Crystals of three elements: bulk modulus and maximum zone-centre phonon frequency without LO shift

The bulk modulus and maximum zone-centre phonon frequency without LO shift below were calculated for 10 crystals of three elements with N12, using VASP.

\begin{tabular}{lrrr}
\hline
crystal & structure & bulk modulus (GPa) & max. phonon at Γ, no LO shift (cm⁻¹) \\
\hline
InCuSe2 & P3m1 & 49.9 & 226.7 \\
MgHgTe2 & I-42d & 36.1 & 250.0 \\
Al3BiAs2 & Imm2 & 61.7 & 354.7 \\
Al3SbAs2 & Imm2 & 67.2 & 357.3 \\
Al3As2P & Imm2 & 81.1 & 429.0 \\
BeCu3Te4 & P-43m & 58.4 & 499.1 \\
BaSiO3 & cubic perovskite & 204.4 & 538.0 \\
LuAuO2 & P6\_3/mmc & 130.6 & 684.0 \\
MgTiO3 & R3c & 170.5 & 788.5 \\
MgSiO3 & R3c & 241.2 & 849.3 \\
\hline
\end{tabular}

Maximum zone-centre phonon frequency without LO shift ranges from 226.7 cm⁻¹ for InCuSe2 to 849.3 cm⁻¹ for MgSiO3. Crystals with a higher maximum zone-centre phonon frequency without LO shift mostly have a higher bulk modulus as well. Compare BeCu3Te4 with Al3SbAs2. With 499.1 cm⁻¹, BeCu3Te4 has the higher maximum zone-centre phonon frequency without LO shift (against 357.3 cm⁻¹), yet its bulk modulus of 58.4 GPa is lower than the 67.2 GPa of Al3SbAs2. Averaged over the 4 crystals that contain oxygen, the maximum zone-centre phonon frequency without LO shift is 715.0 cm⁻¹. Over the remaining crystals it is 352.8 cm⁻¹.